# Calculated minimum direct gap and volume per atom for a set of crystals that contain magnesium

Here we give the minimum direct gap and volume per atom for 11 crystals that contain magnesium. These are calculated values, obtained with HSE06 in VASP.

| crystal | structure | minimum direct gap (eV) | volume per atom (Å³) |
|---|---|---|---|
| MgTe | R3m | 3.283 | 33.7 |
| MgZnTe2 | Pmc2_1 | 2.520 | 31.4 |
| MgZnPbSe3 | P3m1 | 2.111 | 28.9 |
| Mg3Hg2Se5 | I-4m2 | 1.438 | 27.5 |
| Mg3ZnTeSe2S | Amm2 | 1.842 | 26.2 |
| MgPb2S3 | Immm | 1.901 | 23.6 |
| Mg2Ge | antifluorite | 1.737 | 21.6 |
| Mg2Si | antifluorite | 2.558 | 21.1 |
| MgCd2S3 | Immm | 1.700 | 19.5 |
| MgCdO2 | R3m | 2.180 | 14.1 |
| La2MgTiO6 | R-3 | 5.078 | 12.1 |

Knowing the volume per atom of a crystal in this set tells us little about its minimum direct gap. MgTe has the largest volume per atom in the set, at 33.7 Å³, while the smallest volume per atom belongs to La2MgTiO6, at 12.1 Å³. For the other crystals the mean volume per atom is 21.1 Å³, whereas the 3 crystals that contain tellurium average 30.4 Å³.

Whether all of these crystals can be made is not something calculations of this kind can answer. Some of them exist only on paper.